The table lists electron affinity and minimum direct gap for 14 films that contain copper. All values were calculated at the HSE06 level with the unnamed plane-wave code. Before these calculations, all structures had been relaxed with PBEsol.

| crystal | crystal structure | film | electron affinity (eV) | minimum direct gap (eV) |
|---|---|---|---|---|
| Cu4SeO(110) | P-43m | 9.9 Å | 5.186 | 0.7 |
| GaCuO2(100) | Pna2_1 | 13.3 Å | 4.630 | 1.2 |
| CdCu2SiTe4(100) | I-42m | 15.2 Å | 4.660 | 1.3 |
| In2CuAgS4(100) | I-4 | 8.4 Å | 4.030 | 1.6 |
| ScIn2Cu3O6(010) | C2/m | 14.8 Å | 3.058 | 1.7 |
| GaCuSe2(110) | I-42d | 17.7 Å | 3.933 | 1.8 |
| Cu2O(111) | Pn-3m | 9.8 Å | 3.555 | 1.9 |
| BaCu2PbO3(100) | – | 13 Å, Pb at the surface | 3.142 | 2.1 |
| CuAgI2(11-20) | P3m1 | 10.8 Å | 3.176 | 2.7 |
| BaCaCu2O3(100) | – | 13 Å, Ca at the surface | 1.988 | 3.1 |
| CuCl(110) | zinc blende | 11.2 Å | 3.472 | 3.2 |
| BaSrCu2O3(100) | – | 13 Å, Sr at the surface | 1.713 | 3.3 |
| Ba2Cu2O3(100) | – | 13 Å, Ba at the surface | 1.204 | 3.4 |
| LiCuBrCl(11-20) | P3m1 | 15.5 Å | 2.612 | 3.6 |

Of all entries, LiCuBrCl(11-20) has the largest minimum direct gap, 3.6 eV. Cu4SeO(110) has the smallest one, 0.7 eV. The electron affinity and the minimum direct gap tend to move in opposite directions. An example against the trend: CuCl(110) has an electron affinity of 3.472 eV, ScIn2Cu3O6(010) one of 3.058 eV. The minimum direct gap of CuCl(110) is 3.2 eV, which is larger than 1.7 eV for ScIn2Cu3O6(010). Averaged over the 4 crystals that contain barium, the minimum direct gap is 3.0 eV. For the rest it is 2.0 eV.